### Table of volumes per atom for crystals of space group Fm-3m that contain oxygen

The following table contains calculated values: the volumes per atom of 15 crystals of space group Fm-3m that contain oxygen, obtained with PBEsol in GPAW. The mean atomic mass is not a result of the calculations. It follows directly from the chemical formula.

| crystal | volume per atom (Å³) | mean atomic mass (u) |
|---|---|---|
| Ca2ZrPbO6 | 14.118 | 47.5 |
| Na2NbBiO6 | 13.030 | 44.4 |
| Sr2ZnMoO6 | 12.330 | 43.3 |
| LaAl2BiO6 | 10.726 | 49.8 |
| PbSbO3 | 14.523 | 75.4 |
| Ba2TaBiO6 | 15.810 | 76.1 |
| Ba2AgIO6 | 15.003 | 60.5 |
| Ba2IrBiO6 | 15.156 | 77.2 |
| Sr2ScTaO6 | 13.155 | 49.7 |
| Mg2ZrHfO6 | 13.390 | 41.4 |
| BaCaTa2O6 | 13.156 | 63.5 |
| Sr2TiBiO6 | 13.846 | 52.8 |
| Ba2MnTeO6 | 13.692 | 55.3 |
| Ba3WO6 | 17.208 | 69.2 |
| Ba2MgWO6 | 13.229 | 57.9 |

The volume per atom is largest for Ba3WO6, at 17.208 Å³, and smallest for LaAl2BiO6, at 10.726 Å³. On the whole, the crystals with the higher mean atomic mass are also those with the larger volume per atom. An exception is LaAl2BiO6. Its mean atomic mass of 49.8 u exceeds the 41.4 u of Mg2ZrHfO6, but its volume per atom, 10.726 Å³, is smaller than that of Mg2ZrHfO6, 13.390 Å³. The tendency is also not followed by BaCaTa2O6 and Ca2ZrPbO6. In this pair it is BaCaTa2O6 that has the higher mean atomic mass, at 63.5 u compared with 47.5 u for Ca2ZrPbO6. Its volume per atom, however, is smaller, amounting to 13.156 Å³ as against 14.118 Å³.